Calculations with PBEsol in the unnamed plane-wave code give the elastic constant C13, Young's modulus and longitudinal speed of sound of the 13 crystals that contain silver shown in the table.

| crystal | structure | C13 (GPa) | Young's modulus (GPa) | longitudinal speed of sound (km/s) |
|---|---|---|---|---|
| Co2AgW | P4/mmm | 244.4 | 170.6 | 5.01 |
| NiCu2Ag | I4/mmm | 150.9 | 142.4 | 4.90 |
| TiAlAg2 | P4mm | 105.8 | 127.8 | 4.98 |
| NiCu2Ag | P4mm | 157.2 | 126.6 | 4.79 |
| ScAgS2 | P-42_1m | 63.5 | 97.2 | 5.17 |
| CuAgSn2 | P-3m1 | 56.4 | 80.1 | 3.82 |
| ZnCuAgSiS4 | I-4 | 70.7 | 76.4 | 5.27 |
| Al2CuAgS4 | I-42m | 71.0 | 73.3 | 5.62 |
| Y4InAgHg2 | R-3m | 44.8 | 72.4 | 3.60 |
| AlAg2BS4 | I-4 | 75.5 | 65.7 | 5.24 |
| Cu2AgSbSe4 | I-42m | 56.3 | 50.1 | 3.86 |
| AgSnBi | R-3m | 35.3 | 39.7 | 2.71 |
| CdAg2SnTe4 | I-42m | 39.3 | 36.6 | 3.21 |

Among these crystals the Young's modulus is highest for Co2AgW (170.6 GPa) and lowest for CdAg2SnTe4 (36.6 GPa). The elastic constant C13 broadly follows the Young's modulus: crystals whose Young's modulus is higher mostly have a higher elastic constant C13.

The tendency does not hold for CuAgSn2 and AlAg2BS4: the Young's modulus of CuAgSn2 is higher (80.1 GPa against 65.7 GPa), while its elastic constant C13 is lower (56.4 GPa against 75.5 GPa). Averaged over the 3 crystals that contain tin, the Young's modulus is 52.1 GPa, compared with 100.2 GPa for the rest.